Crystals of space group C2, computed shear modulus and maximum zone-centre phonon frequency without LO shift

Calculations with SevenNet-0 in SevenNet were carried out for 16 crystals of space group C2. The table gives the resulting shear modulus and maximum zone-centre phonon frequency without LO shift. It should be recorded that these results do not show which of the crystals can actually be prepared. Some are known only from calculation.

\begin{tabular}{lrr}
\hline
crystal & shear modulus (GPa) & max. phonon at Γ, no LO shift (cm⁻¹) \\
\hline
SnC3O8 & 54.77 & 1156.7 \\
SnC2O6 & 25.11 & 1091.7 \\
AlGaN2O8 & 22.39 & 1030.5 \\
LaYTa2O8 & 55.65 & 775.6 \\
CoCu & 47.02 & 253.2 \\
Si3Ge2SnN8 & 91.94 & 918.2 \\
Sc5Zr3Si8 & 39.43 & 377.5 \\
Sc4N3F3 & 45.03 & 641.0 \\
Rb4Ni3Pd3S8 & 6.41 & 342.6 \\
ZrSi3Ge2N8 & 73.18 & 914.8 \\
Al6SbAs2P3 & 33.79 & 390.0 \\
Si2SnCO8 & 29.53 & 1124.7 \\
Ta2Si3Ge & 61.54 & 310.3 \\
LaLuSi2O7 & 49.80 & 957.9 \\
Ga2In4As5P & 20.51 & 299.2 \\
Al2CdTe2Se2 & 13.47 & 340.8 \\
\hline
\end{tabular}

Within this set, the maximum zone-centre phonon frequency without LO shift shows no evident dependence on the shear modulus.